Below are the mean nearest-neighbour distance, surface energy and work function of 9 films with (100) faces. Each value was computed with LDA in CP2K.

```
crystal        crystal structure    film  mean nearest-neighbour distance (Å)  surface energy (J/m²)  work function (eV)
TlNi2S2(100)              I4/mmm   5.6 Å                               2.2758                   0.73                4.67
ZrGe(100)              NiAs type   3.8 Å                               2.6232                   1.54                4.59
Al6Ga(100)                  C2/m   4.7 Å                               2.7396                   1.04                4.21
VO2(100)                P4_2/mnm   6.8 Å                               1.7973                   1.12                5.93
TiSi2(100)                  Fddd   6.0 Å                               2.4573                   2.52                4.16
CoNi2Si6(100)               Immm   7.6 Å                               2.2828                   1.76                5.10
Sn2TeSe(100)                C2/m  21.3 Å                               2.9227                   0.43                4.20
CuSe2(100)                  Pnnm   9.9 Å                               2.3770                   0.66                5.05
CaGeBP(100)               P4/nmm   6.0 Å                               2.1945                   0.91                4.25
```

Sorted by surface energy, the crystals show no systematic order in mean nearest-neighbour distance.